The table below lists the surface energy and minimum direct gap of 8 films that contain lead, all calculated with PBEsol in VASP 6.6.1.

```
crystal,crystal structure,film,surface energy (J/m²),minimum direct gap (eV)
CdPb3S4(11-20),R-3m,10.2 Å,0.45,0.6
PbS(001),rock salt,11.7 Å,0.24,1.1
PbI2(001),rutile,9.5 Å,0.16,2.2
SnPb4Se5(11-20),R-3m,8.6 Å,0.35,0.8
CdPbTe2(11-20),R-3m,4.4 Å,0.21,1.4
Pb2Bi2Te5(010),Cm,12.7 Å,0.20,0.9
Pb5Te4Se(11-20),R-3m,4.5 Å,0.26,1.1
Cd2Pb3Te5(100),C2/m,12.8 Å,0.36,1.0
```

There is a general tendency for the surface energy to be lower in crystals whose minimum direct gap is larger, even if not every pair follows it. One exception is Pb5Te4Se(11-20) compared with Pb2Bi2Te5(010). Its minimum direct gap of 1.1 eV exceeds the 0.9 eV of Pb2Bi2Te5(010), while its surface energy of 0.26 J/m² is higher than the 0.20 J/m² of Pb2Bi2Te5(010). The minimum direct gap ranges from 0.6 eV for CdPb3S4(11-20) up to 2.2 eV for PbI2(001).